## Crystals of space group Pmm2 that contain phosphorus and their lattice parameter a and density

For this table we took 6 crystals of space group Pmm2 that contain phosphorus and ran revTPSS calculations in VASP to get their lattice parameter a and density. The mean atomic mass was simply worked out from each formula and was not part of the calculated results.

| crystal | a (Å) | density (g/cm³) | mean atomic mass (u) |
|---|---|---|---|
| Al4SbAsP2 | 4.030 | 3.29 | 45.82 |
| Al2In2SbAs2P | 4.213 | 4.62 | 73.27 |
| Zn3BiP | 3.860 | 6.82 | 87.22 |
| In4SbAsP2 | 4.327 | 5.18 | 89.74 |
| In4SbAs2P | 4.363 | 5.37 | 95.23 |
| In4BiSbP2 | 4.431 | 5.70 | 106.50 |

The largest lattice parameter a in the table belonged to In4BiSbP2 (4.431 Å), and the smallest lattice parameter a belonged to Zn3BiP (3.860 Å). There was a rough trend: a higher mean atomic mass tended to come with a larger lattice parameter a. Zn3BiP and Al4SbAsP2 were among the cases that broke the trend. With 87.22 u, Zn3BiP had a mean atomic mass that was higher than the 45.82 u of Al4SbAsP2, and still its lattice parameter a of 3.860 Å was smaller than the 4.030 Å of Al4SbAsP2.